**Crystals of three elements and their minimum direct gaps**

We consider 15 crystals of three elements. Their minimum direct gaps were calculated with GPAW at the PBE0@PBE level and are listed below. Structural relaxation was carried out beforehand, with PBEsol. Unlike the other columns, the mean atomic mass is not calculated but taken from the formula.

| crystal | structure | mean atomic mass (u) | minimum direct gap (eV) |
|---|---|---|---|
| Na4HgP2 | R-3m | 50.64 | 2.46 |
| BPSe4 | I-4 | 59.61 | 3.09 |
| BaSeO4 | F-43m | 46.72 | 6.12 |
| CaMgO2 | R-3m | 24.10 | 6.87 |
| AlGa2N3 | Immm | 34.74 | 3.37 |
| InAlN2 | Pm | 42.45 | 3.68 |
| GaAlN2 | I4_1/amd | 31.18 | 4.18 |
| Al2GaP3 | P3m1 | 36.10 | 3.64 |
| Mg2CdS3 | I-4m2 | 42.87 | 4.19 |
| MgGeAs2 | I-42d | 61.69 | 2.02 |
| NaBiF6 | R-3 | 43.24 | 6.06 |
| Mg2SnF6 | P-62m | 31.26 | 6.18 |
| MgCdTe2 | P-4m2 | 97.98 | 2.94 |
| SiGeO4 | C2 | 27.45 | 7.08 |
| RbClO4 | P4_2/nmc | 30.82 | 8.40 |

On the whole, the crystals with the higher mean atomic mass are those with the smaller minimum direct gap. An exception is BaSeO4. Its mean atomic mass of 46.72 u exceeds the 34.74 u of AlGa2N3, but its minimum direct gap, 6.12 eV, is larger than that of AlGa2N3, 3.37 eV. The minimum direct gap is largest for RbClO4, at 8.40 eV, and smallest for MgGeAs2, at 2.02 eV.